The table below lists the maximum shift of a host atom, density of states near the Fermi level, defect formation energy and outward shift of the neighbours of 14 selenium vacancies, calculated with PBE+D3(BJ) in GPAW 26.7.0.

```
crystal,crystal structure,defect,max. shift of a host atom (Å),DOS within 0.4 eV of the Fermi level (states/eV per atom),defect formation energy (eV),mean outward shift of neighbours (Å)
TaMoSe2S2,P3m1,"Se vacancy (next to 3 Ta), cell of 23 atoms",0.33,0.2,2.53,0.148
TaMo3Se8,P-6m2,"Se vacancy (site 3 of 4), cell of 35 atoms",0.07,0.3,3.22,0.005
VMoSe2S2,P3m1,"Se vacancy (next to 3 V), cell of 23 atoms",0.53,0.3,1.78,0.180
TiMoSe4,P-6m2,"Se vacancy (next to 3 Ti), cell of 23 atoms",0.61,0.3,1.76,0.253
TiSn3Se8,P2/m,"Se vacancy (site 1 of 3), cell of 23 atoms",0.24,0.4,0.86,0.219
VMoSe3S,P3m1,"Se vacancy (site 3 of 3), cell of 23 atoms",0.06,0.4,2.99,-0.044
VMoSeS3,P3m1,"Se vacancy, cell of 23 atoms",0.05,0.4,2.77,-0.038
TiPtSe3S,P3m1,"Se vacancy (site 3 of 3), cell of 23 atoms",0.05,0.4,1.82,-0.003
NbSnSe4,P-3m1,"Se vacancy (next to 3 Sn), cell of 23 atoms",0.54,0.4,1.32,-0.050
TiSe2,CdI2 type,"Se vacancy, −3.6% biaxial strain in the (0001) plane, cell of 26 atoms",0.21,0.4,0.87,0.212
NbWSe2S2,P3m1,"Se vacancy (next to 3 W), cell of 23 atoms",0.07,0.4,3.40,-0.056
Ta3NbSe8,P-6m2,"Se vacancy (site 4 of 4), cell of 35 atoms",0.55,0.5,2.85,0.253
TaVSe4,P-6m2,"Se vacancy (next to 3 V), −0.8% biaxial strain in the (0001) plane, cell of 23 atoms",0.67,0.6,2.06,0.260
CuSe,P4/nmm,"Se vacancy, cell of 31 atoms",0.13,0.7,1.67,0.124
```

The outward shift of the neighbours and the maximum shift of a host atom show a broad tendency to go together. Crystals with a larger outward shift of the neighbours mostly also have a larger maximum shift of a host atom. A counterexample is provided by the Se vacancy in CuSe and the Se vacancy in NbSnSe4. The former has the larger outward shift of the neighbours, 0.124 Å as opposed to -0.050 Å, but the smaller maximum shift of a host atom, 0.13 Å as opposed to 0.54 Å.

All defects considered are neutral. Their energies refer to atoms exchanged with the pure elements.